**Results for films that contain nitrogen: band gap, electron affinity and surface energy**

The table below lists the band gap, electron affinity and surface energy of 14 films that contain nitrogen, all calculated with PBEsol in VASP 6.6.1.

```json
[
  {"crystal": "Al3P2N(11-20)", "crystal structure": "P3m1", "film": "3.6 Å", "band gap (eV)": 1.80, "electron affinity (eV)": 3.9, "surface energy (J/m²)": 0.468},
  {"crystal": "Sc2GaN3(10-10)", "crystal structure": "P-3m1", "film": "10.8 Å", "band gap (eV)": 1.07, "electron affinity (eV)": 3.3, "surface energy (J/m²)": 2.865},
  {"crystal": "Y2ScInN4(11-20)", "crystal structure": "R3m", "film": "6.7 Å", "band gap (eV)": 1.11, "electron affinity (eV)": 2.5, "surface energy (J/m²)": 2.044},
  {"crystal": "Zn2GaPN4(100)", "crystal structure": "I-4", "film": "8.9 Å", "band gap (eV)": 0.70, "electron affinity (eV)": 5.5, "surface energy (J/m²)": 2.812},
  {"crystal": "YSc2AlN4(010)", "crystal structure": "Cm", "film": "6.3 Å", "band gap (eV)": 1.61, "electron affinity (eV)": 2.1, "surface energy (J/m²)": 2.344},
  {"crystal": "GaPN2O(010)", "crystal structure": "Cm", "film": "8.8 Å", "band gap (eV)": 2.81, "electron affinity (eV)": 4.4, "surface energy (J/m²)": 2.116},
  {"crystal": "ZnSiN2(11-20)", "crystal structure": "R3m", "film": "7.6 Å", "band gap (eV)": 1.23, "electron affinity (eV)": 4.3, "surface energy (J/m²)": 1.262},
  {"crystal": "YAl2GaN4(010)", "crystal structure": "C2/m", "film": "6.1 Å", "band gap (eV)": 1.02, "electron affinity (eV)": 2.8, "surface energy (J/m²)": 1.944},
  {"crystal": "Sc4InN5(110)", "crystal structure": "C2/m", "film": "12.1 Å", "band gap (eV)": 0.91, "electron affinity (eV)": 3.0, "surface energy (J/m²)": 2.647},
  {"crystal": "Al2GaP2N(11-20)", "crystal structure": "P3m1", "film": "3.6 Å", "band gap (eV)": 1.82, "electron affinity (eV)": 3.9, "surface energy (J/m²)": 0.470},
  {"crystal": "Sc2InN3(010)", "crystal structure": "Immm", "film": "4.5 Å", "band gap (eV)": 1.42, "electron affinity (eV)": 2.8, "surface energy (J/m²)": 1.075},
  {"crystal": "Li4PC2N3(110)", "crystal structure": "Amm2", "film": "6.0 Å", "band gap (eV)": 3.04, "electron affinity (eV)": 1.7, "surface energy (J/m²)": 0.161},
  {"crystal": "TaNO(100)", "crystal structure": "C2/m", "film": "18.6 Å", "band gap (eV)": 2.15, "electron affinity (eV)": 4.7, "surface energy (J/m²)": 1.061},
  {"crystal": "GaN(110)", "crystal structure": "zinc blende", "film": "15.9 Å", "band gap (eV)": 1.56, "electron affinity (eV)": 4.3, "surface energy (J/m²)": 1.951}
]
```

As a rule, though not without exceptions, the crystals whose band gap is larger have a lower surface energy. GaPN2O(010) and Sc2InN3(010) are an example that does not fit. Although the band gap of GaPN2O(010) is larger (2.81 eV, versus 1.42 eV for Sc2InN3(010)), its surface energy is higher (2.116 J/m², versus 1.075 J/m²). Another exception is found with YSc2AlN4(010) and YAl2GaN4(010). YSc2AlN4(010) has the larger band gap of the two (1.61 eV against 1.02 eV), yet its surface energy is higher than that of YAl2GaN4(010) (2.344 J/m² against 1.944 J/m²). The 5 crystals that contain phosphorus have a mean band gap of 2.03 eV, while the rest average 1.34 eV.